Calculations with rVV10 in the unnamed code give the mean nearest-neighbour distance, elastic constant C11 and density of the 11 crystals that contain hafnium shown in the table.

| crystal | structure | mean nearest-neighbour distance (Å) | C11 (GPa) | density (g/cm³) |
|---|---|---|---|---|
| HfZnGe2O5 | P3m1 | 2.0463 | 180.11 | 5.688 |
| Hf3TiTe8 | R-3m | 2.8710 | 69.22 | 7.071 |
| HfSe2 | CdI2 type | 2.7056 | 112.22 | 7.227 |
| Hf2Te3Se | P3m1 | 2.8661 | 88.78 | 7.530 |
| HfTi2Se6 | P-31m | 2.6095 | 108.17 | 5.851 |
| Hf2TeSe2S | P3m1 | 2.6946 | 101.32 | 7.101 |
| HfMoS4 | P-6m2 | 2.5109 | 159.95 | 5.449 |
| HfSnSeS3 | P3m1 | 2.6178 | 118.68 | 5.425 |
| HfSnSe2S2 | P3m1 | 2.6485 | 114.69 | 5.787 |
| Hf3MoS8 | P-3m1 | 2.5394 | 140.28 | 5.684 |
| Hf3NbS8 | P-3m1 | 2.5358 | 136.91 | 5.581 |

The elastic constant C11 broadly runs against the mean nearest-neighbour distance: crystals whose mean nearest-neighbour distance is larger mostly have a lower elastic constant C11. The tendency does not hold for HfSnSe2S2 and HfTi2Se6: the mean nearest-neighbour distance of HfSnSe2S2 is larger (2.6485 Å against 2.6095 Å), while its elastic constant C11 is higher (114.69 GPa against 108.17 GPa). The elastic constant C11 ranges from 69.22 GPa for Hf3TiTe8 to 180.11 GPa for HfZnGe2O5. Averaged over the 3 crystals that contain tellurium, the elastic constant C11 is 86.44 GPa, compared with 133.88 GPa for the rest.